The numbers below are calculated, not measured: substitution energy and distance to the site's neighbours for 17 niobium-doped crystals, obtained with PET-OMat-S in UPET.

```
crystal     crystal structure                                                                defect  substitution energy (eV)  mean distance to neighbours (Å)
ZrNi5                   F-43m                                            Nb-doped, cell of 24 atoms                      0.85                             2.76
Mo5Si3               P6_3/mcm                                            Nb-doped, cell of 32 atoms                     -0.65                             2.96
Ba2ZrHfO6              P4/mmm                                            Nb-doped, cell of 40 atoms                      2.90                             2.05
Mo3B2                  P4/mbm                                            Nb-doped, cell of 30 atoms                     -0.20                             2.65
HfTiO4                  I-4m2   Nb-doped, −1.6% biaxial strain in the (001) plane, cell of 30 atoms                      1.71                             2.02
HfAu2                  I4/mmm                                            Nb-doped, cell of 27 atoms                      1.57                             2.93
HfO2                   P2_1/c                                            Nb-doped, cell of 24 atoms                      3.76                             2.14
VPt3               Cu3Au type                                            Nb-doped, cell of 32 atoms                     -0.51                             2.79
ZrV2              cubic Laves                                            Nb-doped, cell of 24 atoms                     -0.19                             3.04
SrCaZr2Al8                R3m                                            Nb-doped, cell of 48 atoms                      0.96                             3.18
TiMoN2               P6_3/mmc                                            Nb-doped, cell of 32 atoms                     -1.25                             2.18
MoN                  P6_3/mmc  Nb-doped, −0.8% biaxial strain in the (0001) plane, cell of 32 atoms                     -1.27                             2.16
WMo3N4                  P-3m1                                            Nb-doped, cell of 32 atoms                     -1.06                             2.24
Zr3TiO8                 I-42m                                            Nb-doped, cell of 48 atoms                      3.04                             2.15
TaSiAs                 P4/nmm                                            Nb-doped, cell of 24 atoms                     -0.26                             2.71
TaPd3                  I4/mmm                                            Nb-doped, cell of 36 atoms                      0.24                             2.81
Hf2TiC3                 P-3m1                                            Nb-doped, cell of 24 atoms                      0.14                             2.25
```

Substitution energy and distance to the site's neighbours don't seem to be connected in any obvious way here. The largest distance to the site's neighbours in the table belongs to Nb-doped SrCaZr2Al8 (3.18 Å). The smallest belongs to Nb-doped HfTiO4 (2.02 Å). For clarity: the defects carry no charge, and the energies assume atoms are exchanged with the pure elements.